### Films with (010) faces, calculated band gap, electron affinity and ionisation energy

For 10 films with (010) faces, the band gap, electron affinity and ionisation energy were calculated with PBEsol using GPAW 26.7.0. The results are given below.

| crystal | crystal structure | film | band gap (eV) | electron affinity (eV) | ionisation energy (eV) |
|---|---|---|---|---|---|
| Ge5Te3S2(010) | Cm | 4.0 Å | 1.3 | 3.66 | 5.0 |
| K4C4S3N4O(010) | – | 13 Å, O at the surface | 4.3 | 1.45 | 5.7 |
| SrSO3(010) | P2_1/m | 13.1 Å | 3.8 | 2.01 | 5.8 |
| AlIn5As6(010) | Cm | 19.1 Å | 0.5 | 4.39 | 4.9 |
| ZrO2(010) | P2_1/c | 5.2 Å | 2.2 | 1.56 | 3.8 |
| ZrSiGe2O8(010) | Cmmm | 9.6 Å | 1.7 | 5.23 | 6.9 |
| GeSnO4(010) | Cmmm | 9.8 Å | 0.9 | 6.25 | 7.2 |
| InCdAgSe3(010) | Cm | 8.5 Å | 1.1 | 4.45 | 5.5 |
| In2O3(010) | Pbcn | 5.5 Å | 0.7 | 5.66 | 6.4 |
| MgCd2HgSe4(010) | Cm | 8.6 Å | 1.4 | 4.38 | 5.8 |

Across the table, the band gap generally falls as the electron affinity rises. ZrSiGe2O8(010) and Ge5Te3S2(010) run against this tendency: ZrSiGe2O8(010) has the larger electron affinity (5.23 eV against 3.66 eV), yet its band gap is larger (1.7 eV against 1.3 eV). Crystals that contain sulfur, 3 in number, average a band gap of 3.1 eV. The rest average 1.2 eV.